For 9 crystals that contain calcium, the density and volume per atom were calculated with PET-OMat-S using UPET. The results are collected in the following table. The mean atomic mass in the table is not a calculated result but follows directly from the chemical formula.

```
crystal	structure	mean atomic mass (u)	density (g/cm³)	volume per atom (Å³)
Ca2TiVO6	P4/mmm	27	3.9	11.58
CaZnSi2O6	C2/c	26	3.7	11.59
SrCaTi2O6	I-42m	32	4.5	11.86
CaCdC2O6	R-3	27	3.7	12.37
Ca5ZnO6	P2/m	30	3.7	13.49
CaZrPd4Bi2	R-3m	122	9.7	20.86
Ca3Hg3As2P	P-6	100	6.9	24.11
CaZnCdS3	P3m1	52	3.4	25.71
Ca4Te3S	Pm-3m	72	3.9	30.60
```

Crystals with a larger volume per atom tend to have a higher mean atomic mass as well, although the relation is not strict. A counterexample is provided by CaZnCdS3 and CaZrPd4Bi2. The former has the larger volume per atom, 25.71 Å³ as opposed to 20.86 Å³, but the lower mean atomic mass, 52 u as opposed to 122 u. The volume per atom ranges from 11.58 Å³ for Ca2TiVO6 to 30.60 Å³ for Ca4Te3S.